A look at the mean nearest-neighbour distance, density, formation energy and minimum direct gap of crystals that contain cadmium

Here are 9 crystals that contain cadmium, each with its mean nearest-neighbour distance, density, formation energy and minimum direct gap. None of these numbers is measured. They come from SCAN calculations that I ran in VASP.

| crystal | structure | mean nearest-neighbour distance (Å) | density (g/cm³) | formation energy (eV/atom) | minimum direct gap (eV) |
|---|---|---|---|---|---|
| Al2CdS4 | I-4 | 2.293 | 3.1 | −1.1767 | 3.45 |
| Mg2BeCd2HgS6 | Pm | 2.351 | 4.2 | −1.0052 | 2.03 |
| Cd3SeS2 | I-4m2 | 2.562 | 5.0 | −0.7424 | 1.23 |
| Cd4Se3S | P3m1 | 2.607 | 5.4 | −0.7087 | 1.03 |
| Cd4TeSe2S | Pm | 2.617 | 5.5 | −0.6372 | 0.61 |
| CdSe | wurtzite | 2.649 | 5.5 | −0.6938 | 0.99 |
| CdSe | zinc blende | 2.653 | 5.5 | −0.6942 | 0.93 |
| Mg2BeCd2HgTe6 | Pm | 2.679 | 5.4 | −0.5553 | 1.36 |
| Cd4Te3Se | P3m1 | 2.759 | 5.7 | −0.5194 | 0.67 |

The mean nearest-neighbour distance and the formation energy largely move in step: the larger the one, the higher the other, as a rule. The rule does not hold for CdSe (zinc blende) compared with Cd4TeSe2S. Its mean nearest-neighbour distance is larger (2.653 Å versus 2.617 Å), but its formation energy is lower (−0.6942 eV/atom versus −0.6372 eV/atom). The mean nearest-neighbour distances range from 2.293 Å for Al2CdS4 up to 2.759 Å for Cd4Te3Se.